Calculated values of mean nearest-neighbour distance, transverse speed of sound and Young's modulus are given for 11 crystals that contain aluminium. The calculations used PBEsol in VASP.

\begin{tabular}{lrrr}
\hline
crystal & mean nearest-neighbour distance (Å) & transverse speed of sound (km/s) & Young's modulus (GPa) \\
\hline
Ca2NbAlO6 (Fm-3m) & 2.047 & 4.967 & 271.72 \\
AlGa3P2N2 (P3m1) & 2.049 & 3.667 & 152.51 \\
LaAlPbO4 (I4mm) & 2.091 & 2.765 & 164.58 \\
AlGaBAs3 (P3m1) & 2.265 & 3.277 & 125.06 \\
ZnAlGaSiAs4 (I-4) & 2.401 & 3.035 & 106.55 \\
Al2SbP (P3m1) & 2.452 & 3.122 & 86.95 \\
Li4Al4Si3Ge (P-43m) & 2.555 & 4.747 & 124.71 \\
TiNbAl2Ru4 (P4/mmm) & 2.626 & 3.536 & 288.51 \\
Al2GaInSb4 (Pm) & 2.677 & 2.301 & 67.04 \\
InAlSb2 (P3m1) & 2.721 & 2.188 & 61.79 \\
Al3Ga (Cmmm) & 2.836 & 2.360 & 58.32 \\
\hline
\end{tabular}

The largest mean nearest-neighbour distance belongs to Al3Ga and the smallest mean nearest-neighbour distance to Ca2NbAlO6. The Young's modulus and the mean nearest-neighbour distance broadly run in opposite directions: crystals with a higher Young's modulus generally have a smaller mean nearest-neighbour distance. Compare TiNbAl2Ru4 with AlGaBAs3: the Young's modulus is 288.51 GPa against 125.06 GPa, so higher for TiNbAl2Ru4, while the mean nearest-neighbour distance of TiNbAl2Ru4 is larger, 2.626 Å against 2.265 Å.